## Results for crystals of two elements, transverse speed of sound and minimum optical phonon frequency

With SevenNet-0 in SevenNet, the transverse speed of sound and minimum optical phonon frequency were calculated for 11 crystals of two elements. The results are listed in the table.

```json
[
  {"crystal": "Si9Sn (I-4)", "transverse speed of sound (km/s)": 3.671, "min. optical phonon at Γ (cm⁻¹)": 115},
  {"crystal": "FeCo4 (C2/m)", "transverse speed of sound (km/s)": 2.629, "min. optical phonon at Γ (cm⁻¹)": 133},
  {"crystal": "NaN3 (R-3m)", "transverse speed of sound (km/s)": 2.612, "min. optical phonon at Γ (cm⁻¹)": 143},
  {"crystal": "Zn3O4 (Fd-3m)", "transverse speed of sound (km/s)": 2.307, "min. optical phonon at Γ (cm⁻¹)": 91},
  {"crystal": "CoCu (C2)", "transverse speed of sound (km/s)": 2.299, "min. optical phonon at Γ (cm⁻¹)": 104},
  {"crystal": "Li3Y (Fm-3m)", "transverse speed of sound (km/s)": 2.157, "min. optical phonon at Γ (cm⁻¹)": 158},
  {"crystal": "Nb2Mn (P-3m1)", "transverse speed of sound (km/s)": 1.825, "min. optical phonon at Γ (cm⁻¹)": 118},
  {"crystal": "Pd2Si (Pnma)", "transverse speed of sound (km/s)": 1.674, "min. optical phonon at Γ (cm⁻¹)": 48},
  {"crystal": "GaRu3 (Cu3Au type)", "transverse speed of sound (km/s)": 1.253, "min. optical phonon at Γ (cm⁻¹)": -31},
  {"crystal": "Zr3Au4 (R-3)", "transverse speed of sound (km/s)": 1.184, "min. optical phonon at Γ (cm⁻¹)": 12},
  {"crystal": "La3Au4 (R-3)", "transverse speed of sound (km/s)": 1.171, "min. optical phonon at Γ (cm⁻¹)": 35}
]
```

At the top of the range in transverse speed of sound stands Si9Sn, with 3.671 km/s. At the bottom stands La3Au4, with 1.171 km/s. In most cases, a higher transverse speed of sound goes with a higher minimum optical phonon frequency. Exceptions may occur. One exception is Si9Sn compared with Li3Y: Si9Sn has the higher transverse speed of sound of the two (3.671 km/s against 2.157 km/s), yet its minimum optical phonon frequency is lower (115 cm⁻¹ against 158 cm⁻¹). By convention, an imaginary phonon frequency is written here as a negative number. Any structure with such a frequency is taken to be unstable in this form.